Bulk modulus, maximum zone-centre phonon frequency without LO shift and elastic constant C33 of crystals of space group P3m1

For 9 crystals of space group P3m1, we calculate the bulk modulus, maximum zone-centre phonon frequency without LO shift and elastic constant C33 with PET-MAD-S 1.6, running the calculations in UPET, and collect the results in the table below.

| crystal | bulk modulus (GPa) | max. phonon at Γ, no LO shift (cm⁻¹) | C33 (GPa) |
|---|---|---|---|
| TaAl2WN4 | 240.3 | 844 | 562.3 |
| InBAsP | 82.9 | 687 | 231.0 |
| Ta2Nb2CN3 | 265.6 | 662 | 614.7 |
| Mg2Hg4Se3S3 | 50.2 | 356 | 84.3 |
| Al2CuAu | 104.5 | 348 | 204.9 |
| Zn2HgS3 | 67.1 | 338 | 134.1 |
| Mg3Cd3Te5Se | 37.3 | 307 | 63.3 |
| Ca2PCl | 39.4 | 273 | 73.0 |
| In3Au7Sn2Bi3 | 64.2 | 141 | 64.1 |

Where the elastic constant C33 is higher, the bulk modulus tends to be higher too. With an elastic constant C33 of 231.0 GPa, InBAsP outranks Al2CuAu at 204.9 GPa. Its bulk modulus, however, comes out lower: 82.9 GPa for InBAsP against 104.5 GPa for Al2CuAu.